## Computed volume per atom, density and formation energy in crystals that contain nitrogen

For this exercise I calculated the volume per atom, density and formation energy of 11 crystals that contain nitrogen with PBEsol, running SIESTA 5.4.2, and collected the results in the table below.

```
crystal     structure  volume per atom (Å³)  density (g/cm³)  formation energy (eV/atom)
KH2N              I-4                19.017            1.203                       -0.51
In6PN5             Cm                17.305            6.316                       -0.10
NbNO             C2/m                13.490            5.043                       -1.94
YSc4InN6         P4mm                12.065            5.363                       -1.87
MgGeN2         Pna2_1                12.030            4.312                       -0.79
Li3N           P6/mmm                11.303            1.279                       -0.51
Zr3HfCr2N6      P-3m1                11.021            8.038                       -1.43
ZrNb3N4         Pm-3m                10.914            8.101                       -1.58
Ta4C3N          Pm-3m                10.892           14.747                       -0.87
Nb3MoN4         Pm-3m                10.472            8.537                       -1.15
Ti3Nb2N5       I4/mmm                 9.909            6.694                       -1.87
```

As a rule, where the volume per atom is larger, the density is lower. Compare In6PN5 with Li3N: with volume per atom values of 17.305 Å³ and 11.303 Å³, the volume per atom of In6PN5 is larger. Its density, however, is higher, at 6.316 g/cm³ against 1.279 g/cm³. I find In6PN5 denser than Li3N, although In6PN5 has the larger volume per atom. The explanation is the mean atomic mass, 65.83 u for In6PN5 and 8.71 u for Li3N. With density being mass over volume per atom, nothing else is needed. Another pair that breaks the pattern is ZrNb3N4 and Ti3Nb2N5. Of the two, ZrNb3N4 has the larger volume per atom (10.914 Å³ against 9.909 Å³), but its density of 8.101 g/cm³ is higher than the 6.694 g/cm³ found for Ti3Nb2N5. In ZrNb3N4 each atom has more room than in Ti3Nb2N5, yet ZrNb3N4 is denser. The heavier average atom accounts for this: 53.25 u against 39.94 u, and density is simply mean atomic mass over volume per atom. I find ZrNb3N4 and Ta4C3N nearly matched in volume per atom (10.914 Å³, 10.892 Å³), while their density values (8.101 g/cm³, 14.747 g/cm³) are clearly different.